**Table of crystals that contain nickel with computed longitudinal speed of sound, Young's modulus, bulk modulus and density**

For 11 crystals that contain nickel, we calculated longitudinal speed of sound, Young's modulus, bulk modulus and density with rigid-ion Morse as implemented in LAMMPS, and the results are collected below.

```
crystal       structure  longitudinal speed of sound (km/s)  Young's modulus (GPa)  bulk modulus (GPa)  density (g/cm³)
ZnNiO2               Cm                               5.962                  99.11                 148             5.51
Mg4ZnNi3O8        P-6m2                               6.855                 120.12                 146             4.36
Ti2Mn3NiO8         R-3m                               7.068                 175.29                 141             4.63
Ti2MnNi3O8         R-3m                               7.285                 198.80                 162             4.97
MgTi2NiO6            R3                               7.986                 209.73                 170             4.35
Mn2NiO3           P-3m1                               6.710                 216.62                 146             5.81
TiZn2Ni2SiO8       Imm2                               7.388                 222.46                 177             5.35
MgNiO2            P-3m1                               7.974                 270.18                 180             5.10
ZnNi3O4            R-3m                               7.074                 288.61                 193             6.92
NiO           rock salt                               7.184                 290.08                 193             6.75
ZnNi3O4           Pm-3m                               7.104                 290.99                 194             6.92
```

At one end of the bulk modulus range we find ZnNi3O4 (Pm-3m) with 194 GPa, and at the other end Ti2Mn3NiO8 with 141 GPa. On the whole, the Young's modulus follows the bulk modulus: a crystal with a higher bulk modulus usually has a higher Young's modulus. The tendency does not hold for ZnNiO2 and Ti2Mn3NiO8. The bulk modulus is 148 GPa for ZnNiO2 and 141 GPa for Ti2Mn3NiO8, while the Young's modulus is 99.11 GPa and 175.29 GPa respectively, so the Young's modulus of ZnNiO2 is lower. A further counterexample: Ti2MnNi3O8 has a higher bulk modulus than Mn2NiO3, 162 GPa compared with 146 GPa, and still its Young's modulus (198.80 GPa) is lower than that of Mn2NiO3 (216.62 GPa).

Not every crystal in this list is known to be makeable, and some exist only on paper. Calculations of this kind cannot settle that.